### Substitution energy, change in volume per atom and distance to the site's neighbours in tantalum-doped crystals

Below are 9 tantalum-doped crystals. For each, the substitution energy, change in volume per atom and distance to the site's neighbours are given. The values come from PET-OMAD-S calculations in UPET.

```
crystal     crystal structure                      defect  substitution energy (eV)  change in volume (%)  mean distance to neighbours (Å)
VB2                    P6/mmm  Ta-doped, cell of 24 atoms                       0.5                   2.5                            2.331
IrO2                 P4_2/mnm  Ta-doped, cell of 24 atoms                      -5.9                   1.8                            1.982
HfWO5                    Pmma  Ta-doped, cell of 28 atoms                      -1.1                   1.3                            1.961
LiInMo3O8                P3m1  Ta-doped, cell of 26 atoms                      -1.6                   1.0                            2.035
TiSi2                    Cmcm  Ta-doped, cell of 30 atoms                       0.7                   0.5                            2.673
Ti3Al2W3C4              P-3m1  Ta-doped, cell of 48 atoms                       0.8                   0.3                            2.116
NbN                 NiAs type  Ta-doped, cell of 36 atoms                       0.1                   0.0                            2.181
NbO                     Pm-3m  Ta-doped, cell of 24 atoms                       0.0                   0.0                            2.081
Hf3Si3P8                 Imm2  Ta-doped, cell of 28 atoms                       0.8                  -2.5                            2.502
```

Ta-doped IrO2 and Ta-doped HfWO5 have nearly the same distance to the site's neighbours: 1.982 Å and 1.961 Å. Their substitution energy differs clearly: -5.9 eV and -1.1 eV. The distance to the site's neighbours and the substitution energy tend to rise together. A larger distance to the site's neighbours usually comes with a higher substitution energy. Not every pair fits. For Ta-doped VB2 the distance to the site's neighbours is 2.331 Å and the substitution energy is 0.5 eV. For Ta-doped Ti3Al2W3C4 they are 2.116 Å and 0.8 eV. The substitution energy of Ta-doped VB2 is lower, although its distance to the site's neighbours is larger. For the 4 crystals that contain oxygen, the substitution energy averages -2.2 eV. The remaining crystals average 0.6 eV. The defects have no charge, and the pure elements serve as the source and sink of atoms.